# Calculated formation energy, volume per atom and net spin moment per atom outside the frozen 4f shells of crystals of three elements

Below are the formation energy, volume per atom and net spin moment per atom outside the frozen 4f shells of 8 crystals of three elements. These were computed, not measured. We used PBE as run in VASP. The mean atomic mass in the table followed directly from each formula.

```
crystal,structure,mean atomic mass (u),formation energy (eV/atom),volume per atom (Å³),"net moment per atom, without frozen 4f (μB)"
SmMn4Sn6,C2,98.40,-0.090,20.8,0.0
Er2MnB2,P4_2/mnm,82.22,-0.120,15.9,0.0
Tb2FeB2,Cmc2_1,79.06,-0.129,16.4,0.0
Sm3In9Co2,C2/m,114.45,-0.240,23.3,0.0
Tb3Co8Sn4,P6_3mc,94.87,-0.303,17.1,0.5
TbCo8Si3,C2/c,59.55,-0.432,12.1,0.5
HoFe4Si6,I-42m,50.62,-0.494,13.9,0.1
NdV3P3,Pmc2_1,55.71,-0.575,17.6,0.0
```

Mean atomic mass and formation energy tended to rise together. A higher mean atomic mass usually came with a higher formation energy. Sm3In9Co2 went against this. Its mean atomic mass was higher than that of Er2MnB2 (114.45 u against 82.22 u). Yet its formation energy was lower: −0.240 eV/atom against −0.120 eV/atom. Another case went against the trend. We compared Tb3Co8Sn4 with Tb2FeB2. The mean atomic mass was higher for Tb3Co8Sn4 (94.87 u against 79.06 u). The formation energy of Tb3Co8Sn4 was lower than that of Tb2FeB2, though (−0.303 eV/atom against −0.129 eV/atom). Of all the crystals, SmMn4Sn6 reached the highest formation energy: −0.090 eV/atom. NdV3P3 had the lowest formation energy: −0.575 eV/atom.